This table covers 9 films with (0001) faces. Its columns hold the work function and mean nearest-neighbour distance, which we obtain from PBEsol calculations in Quantum ESPRESSO.

```
crystal         crystal structure                     film  work function (eV)  mean nearest-neighbour distance (Å)
Zr(0001)                      hcp                   15.4 Å                4.33                                3.072
VSi2(0001)                      –   10 Å, V at the surface                4.19                                2.467
Al2Ni9Ge(0001)              P-3m1                   12.2 Å                4.97                                2.459
Al3Cu2(0001)                P-3m1                    5.0 Å                4.27                                2.486
Rh3Si2(0001)                    –  10 Å, Rh at the surface                4.64                                2.393
TaSi2(0001)                P6_222                    8.7 Å                4.26                                2.576
Zr3CN(0001)                   R-3                   15.8 Å                4.64                                2.210
BaPb3(0001)                  R-3m                   14.3 Å                3.23                                3.365
Zr3N2(0001)                  R-3c                    7.8 Å                4.43                                2.137
```

Where the work function is larger, the mean nearest-neighbour distance tends to be smaller. Compare Zr(0001) and VSi2(0001). The work function of Zr(0001) is larger, 4.33 eV against 4.19 eV, but its mean nearest-neighbour distance is larger: 3.072 Å against 2.467 Å. We find the largest work function for Al2Ni9Ge(0001), at 4.97 eV, and the smallest work function for BaPb3(0001), at 3.23 eV.